Calculated values of densities of states near the Fermi level for crystals of space group Imm2

We calculate the densities of states near the Fermi level of 12 crystals of space group Imm2 with PBE in SIESTA 5.4.2, and the table below gives the results. All structures have already been relaxed with PBEsol, and we use them as they are. The column of mean atomic masses needs no calculation, since the formula fixes it.

| crystal | mean atomic mass (u) | DOS within 0.2 eV of the Fermi level (states/eV per atom) |
|---|---|---|
| AlB2PN2 | 17.9 | 0.09 |
| GaB2PN2 | 25.1 | 0.12 |
| InB2PN2 | 32.6 | 0.08 |
| Si3Ge2C | 40.3 | 0.08 |
| SrAl2Ga2 | 56.2 | 0.22 |
| CoNiCu | 60.4 | 1.14 |
| Zn2CdTeSe2 | 88.1 | 0.20 |
| TaNbAsP | 94.9 | 0.16 |
| ZrHfCr2W2 | 123.6 | 0.53 |
| FePt | 125.5 | 0.72 |
| CdHg2TeSe2 | 133.2 | 0.42 |
| PdPtW | 161.8 | 0.56 |

In most cases, a higher mean atomic mass goes with a higher density of states near the Fermi level. CdHg2TeSe2 and CoNiCu go against this tendency. The mean atomic mass of CdHg2TeSe2 is higher (133.2 u against 60.4 u), yet its density of states near the Fermi level is lower (0.42 states/eV per atom against 1.14 states/eV per atom). The comparison of Si3Ge2C with GaB2PN2 gives a further exception. Although Si3Ge2C has the higher mean atomic mass, with 40.3 u against 25.1 u, its density of states near the Fermi level (0.08 states/eV per atom) is lower than the value for GaB2PN2 (0.12 states/eV per atom).